Table of melting point and basal-plane Drude plasma energy for elemental crystals

Below are the melting point and basal-plane Drude plasma energy of 6 elemental crystals. They were calculated with PBEsol. The program was VASP. A machine-learned potential gave a first melting point, which was then corrected to PBEsol.

| crystal | melting point (K) | basal-plane Drude plasma energy (eV) |
|---|---|---|
| Sb (R-3m) | 754 | 2.833 |
| Si (I4_1/amd) | 792 | 10.590 |
| Tc (hcp) | 2488 | 7.735 |
| Nb (bcc) | 2661 | 9.471 |
| Re (hcp) | 3150 | 7.101 |
| Os (hcp) | 3286 | 8.060 |

Knowing the basal-plane Drude plasma energy of a crystal here says little about its melting point. The basal-plane Drude plasma energy ranges from 2.833 eV for Sb to 10.590 eV for Si.